# Table of mean nearest-neighbour distance and surface energy for films that contain oxygen

The table below lists mean nearest-neighbour distance and surface energy for 10 films that contain oxygen. These are calculated values, obtained with PET-MAD-S 1.6 using UPET.

```
crystal	crystal structure	film	mean nearest-neighbour distance (Å)	surface energy (J/m²)
Sr2TiSnO6(100)	I4/m	5.7 Å	2.007	1.1
HfO2(100)	P4_2/nmc	5.4 Å	2.067	2.1
BiPO4(001)	Cmcm	3.6 Å	1.648	0.4
LiBiO3(11-20)	R-3c	5.5 Å	1.975	1.1
Bi2SeO2(100)	I4/mmm	5.9 Å	2.393	0.9
SiO2(110)	rutile	14.8 Å	1.735	1.4
TaVO5(010)	P2_1/m	9.4 Å	1.776	0.7
GeO2(001)	P4_12_12	7.2 Å	1.704	1.7
TaPO5(100)	P4/nmm	16.2 Å	1.612	1.5
TiSnO4(100)	I-4m2	3.9 Å	1.897	0.8
```

The largest mean nearest-neighbour distance in the table belongs to Bi2SeO2(100) (2.393 Å), and the smallest to TaPO5(100) (1.612 Å). For these crystals, knowing the mean nearest-neighbour distance does not help much in guessing the surface energy.